### Table of mean nearest-neighbour distance, surface energy and density of states near the Fermi level for films that contain boron

For 8 films that contain boron, we calculated the mean nearest-neighbour distance, surface energy and density of states near the Fermi level with PBE, using GPAW, and collect the results in the following table.

| crystal | crystal structure | film | mean nearest-neighbour distance (Å) | surface energy (J/m²) | DOS within 0.2 eV of the Fermi level (states/eV per atom) |
|---|---|---|---|---|---|
| GaBAs2(11-20) | P3m1 | 5.6 Å | 2.1776 | 0.38 | 0.190 |
| W4BO(100) | I-4m2 | 8.7 Å | 2.1214 | 1.98 | 0.518 |
| ZrTaB2(10-10) | R-3m | 5.8 Å | 2.1181 | 2.65 | 0.654 |
| Co2B(101) | I4/mcm | 8.1 Å | 2.0678 | 2.69 | 1.178 |
| TiTaB2(10-10) | R-3m | 3.7 Å | 2.0051 | 2.93 | 0.656 |
| Be2B(111) | antifluorite | 10.6 Å | 1.9520 | 1.82 | 0.317 |
| Co2MoB4(001) | Immm | 18.6 Å | 1.9365 | 2.33 | 0.364 |
| MgB2(11-20) | P6/mmm | 4.6 Å | 1.9143 | 2.51 | 0.481 |

The surface energy is highest for TiTaB2(10-10) (2.93 J/m²) and lowest for GaBAs2(11-20) (0.38 J/m²). Looking down the table, one sees that the surface energy mostly follows the density of states near the Fermi level: crystals with a higher density of states near the Fermi level usually have a higher surface energy. A comparison of W4BO(100) with Co2MoB4(001) runs against this tendency: W4BO(100) has a higher density of states near the Fermi level (0.518 states/eV per atom against 0.364 states/eV per atom), and yet its surface energy, 1.98 J/m², is lower than the 2.33 J/m² of Co2MoB4(001).